Below are the mean nearest-neighbour distance, transverse speed of sound, minimum optical phonon frequency and band gap of 15 crystals that contain antimony. The values come from PBE calculations done in VASP 6.6.1, not from measurement.

| crystal | structure | mean nearest-neighbour distance (Å) | transverse speed of sound (km/s) | min. optical phonon at Γ (cm⁻¹) | band gap (eV) |
|---|---|---|---|---|---|
| ScPtSb | half-Heusler | 2.77 | 2.42 | 148.64 | 0.64 |
| Al4Bi2SbP | P3m1 | 2.61 | 2.28 | 27.44 | 0.00 |
| In4Sb3P | P-43m | 2.73 | 1.98 | 40.24 | 0.00 |
| LuY2Ni3Sb3 | P3m1 | 2.72 | 2.72 | 75.82 | 0.25 |
| Al3BSb2As2 | Pmm2 | 2.46 | 2.95 | 45.34 | 0.00 |
| Al4Sb2AsP | P-42m | 2.51 | 3.08 | 73.58 | 0.65 |
| K2Sn2SbAs | P3m1 | 3.06 | 1.84 | 30.54 | 0.25 |
| Al2GaInSb4 | P-4m2 | 2.72 | 2.34 | 41.28 | 0.28 |
| K2LiSb | Cmcm | 3.15 | 1.86 | 57.20 | 0.80 |
| NaSbSeS | R3m | 2.86 | 2.32 | 62.14 | 0.83 |
| GaIn3Sb4 | P-43m | 2.78 | 1.97 | 34.10 | 0.00 |
| Sb7As | R3m | 2.85 | 1.84 | 44.31 | 0.00 |
| La4BiSb | I4mm | 3.35 | 1.95 | 50.55 | 0.00 |
| GaInSbP | Pmm2 | 2.56 | 2.40 | 55.61 | 0.00 |
| In3Sb2P | I-4m2 | 2.75 | 2.04 | 35.22 | 0.00 |

With 1.98 km/s and 1.95 km/s, In4Sb3P and La4BiSb are nearly equal in transverse speed of sound, yet the mean nearest-neighbour distance is 2.73 Å for In4Sb3P and 3.35 Å for La4BiSb. As a rule, the mean nearest-neighbour distance tends to be smaller where the transverse speed of sound is higher. An example that does not fit is ScPtSb, whose transverse speed of sound (2.42 km/s) is higher than that of Al4Bi2SbP (2.28 km/s), although its mean nearest-neighbour distance (2.77 Å) is larger than that of Al4Bi2SbP (2.61 Å). If we take only the 4 crystals that contain aluminium, the mean transverse speed of sound is 2.66 km/s, compared with 2.12 km/s for the remaining ones.

With PBE, calculated band gaps usually come out smaller than measured values.